We consider 7 crystals that contain magnesium. Their mean nearest-neighbour distance, elastic constant C12 and minimum direct gap, given in the table, are results of revPBE+D3 calculations carried out in SIESTA.

\begin{tabular}{lrrrr}
\hline
crystal & structure & mean nearest-neighbour distance (Å) & C12 (GPa) & minimum direct gap (eV) \\
\hline
MgI2 & R-3m & 2.95 & 17 & 3.82 \\
MgBr2 & R-3m & 2.70 & 21 & 4.61 \\
MgCd2Te2Se & P3m1 & 2.70 & 35 & 0.73 \\
MgZn2Te2Se & P3m1 & 2.61 & 35 & 0.83 \\
MgCl2 & R-3m & 2.54 & 18 & 5.61 \\
MgSiAs2 & I-42d & 2.43 & 41 & 1.29 \\
MgSiN2 & I-42d & 1.85 & 84 & 3.73 \\
\hline
\end{tabular}

The highest elastic constant C12 in the table belongs to MgSiN2 (84 GPa), the lowest to MgI2 (17 GPa). The mean nearest-neighbour distance and the elastic constant C12 tend to move in opposite directions: where the mean nearest-neighbour distance is larger, the elastic constant C12 is mostly lower.

One exception is MgCd2Te2Se. Its mean nearest-neighbour distance of 2.70 Å exceeds the 2.54 Å of MgCl2, while its elastic constant C12, at 35 GPa, is higher than that of MgCl2, at 18 GPa. Along MgCl2 18 GPa, MgBr2 21 GPa, MgI2 17 GPa, where one element is replaced by the next one down its group, the elastic constant C12 follows no steady direction.